Point defects in crystals that contain palladium: change in volume per atom and distance to the site's neighbours

Here 12 point defects in crystals that contain palladium are set side by side by their change in volume per atom and distance to the site's neighbours. Every value was computed with r2SCAN+SOC using the unnamed code.

```
crystal   crystal structure                      defect  change in volume (%)  mean distance to neighbours (Å)
CaNbPd6              P4/mmm  Mg-doped, cell of 32 atoms                  -1.3                            2.838
Ti3Pd5               P4/mmm  Zr-doped, cell of 32 atoms                   1.2                            2.969
Pd                      fcc   V-doped, cell of 27 atoms                  -0.6                            2.708
LuPd3            Cu3Au type                      25% Ti                  -2.8                            2.782
AlPd                  P2_13  Ga-doped, cell of 32 atoms                   0.1                            2.617
PdSe                 P4_2/m  Bi-doped, cell of 32 atoms                   2.6                            2.805
LiZrAlPd              F-43m   Y-doped, cell of 32 atoms                   1.6                            2.814
Cu3Pd            Cu3Au type                    16.7% Au                   6.5                            2.655
Pd5SnP               P4/mmm  In-doped, cell of 28 atoms                  -0.2                            2.851
TiPd3              P6_3/mmc                    8.33% Au                   1.2                            2.777
ScInPdPt              F-43m  Tl-doped, cell of 32 atoms                   0.3                            2.882
LiPd2Sn             Heusler  Zn-doped, cell of 32 atoms                   0.4                            2.675
```

At one end of the range stands Cu3Pd with 16.7% Au, whose change in volume per atom of 6.5 % is the largest here. At the other end is LuPd3 with 25% Ti, with -2.8 %. Comparing the distance to the site's neighbours with the change in volume per atom reveals no obvious pattern among these crystals. A near tie in distance to the site's neighbours (2.782 Å for LuPd3 with 25% Ti, 2.777 Å for TiPd3 with 8.33% Au) does not carry over to the change in volume per atom, which is -2.8 % for LuPd3 with 25% Ti and 1.2 % for TiPd3 with 8.33% Au.